The table lists the electron affinity, ionisation energy and minimum direct gap of 16 films that contain yttrium, calculated with HSE06@PBE in GPAW 26.7.0. The geometries used here were relaxed with PBEsol beforehand.

```
crystal,crystal structure,film,electron affinity (eV),ionisation energy (eV),minimum direct gap (eV)
YOF(0001),R-3m,6.3 Å,1.358,7.603,6.6
YAlO3(11-20),R-3c,7.9 Å,2.083,7.740,5.7
Y3GaO6(0001),–,"10 Å, Ga at the surface",2.115,7.638,5.6
YTaO4(100),P2_1,10.2 Å,3.117,7.971,4.9
LuYO3(11-20),P3m1,7.2 Å,1.453,5.788,4.5
LaYO3(11-20),P-3m1,3.8 Å,1.259,5.522,4.4
LiYO2(010),P2_1/c,6.1 Å,1.487,5.794,4.3
Ba2YNbO6(110),Fm-3m,11.9 Å,2.427,6.387,4.0
Y3Al3Se2O7(11-20),–,"8 Å, Se at the surface",3.828,7.620,3.8
YGaO3(001),C2/m,12.0 Å,4.333,7.792,3.5
YAl2N3(110),Cmc2_1,15.0 Å,1.402,4.571,3.2
Y2AlGaN4(010),Cm,3.5 Å,1.819,4.506,2.7
Y10Se2O13(100),–,"11 Å, Se at the surface",2.896,5.273,2.4
Y2AlInN4(11-20),P3m1,5.4 Å,2.678,4.585,2.0
YAl2InN4(010),–,"12 Å, Y at the surface",1.923,3.827,1.9
YGa2InN4(010),–,"12 Å, Y at the surface",2.126,3.782,1.7
```

Where the minimum direct gap is larger, the ionisation energy is usually higher too. Not all crystals follow this. LuYO3(11-20) has a larger minimum direct gap than YGaO3(001) (4.5 eV against 3.5 eV) but a lower ionisation energy (5.788 eV against 7.792 eV). The 3 crystals that contain indium have a mean minimum direct gap of 1.9 eV, the others one of 4.3 eV.